### Values of elastic constant C44 and lattice parameter a across crystals with the rock-salt structure

We ran optB88-vdW calculations in CP2K on 10 crystals with the rock-salt structure and collected their elastic constant C44 and lattice parameter a in the table below.

```
crystal,C44 (GPa),a (Å)
YS,22,5.5126
ZrN,114,4.6131
PbSe,17,6.2828
NbC,162,4.5077
LaS,18,5.8975
TiB,46,4.5354
InN,114,4.7360
ZnS,52,5.1204
TaN,55,4.4025
AlP,46,5.0889
```

The highest elastic constant C44 belongs to NbC, with 162 GPa, and the lowest elastic constant C44 to PbSe, with 17 GPa. There is a rough trend in the table: a higher elastic constant C44 mostly comes with a smaller lattice parameter a. For InN and TiB the rule breaks down. The elastic constant C44 is 114 GPa for InN and 46 GPa for TiB, while the lattice parameter a is 4.7360 Å for InN and 4.5354 Å for TiB, so the lattice parameter a of InN is larger. Split the table in two: the 3 crystals that contain sulfur average 31 GPa in elastic constant C44, and the rest average 79 GPa.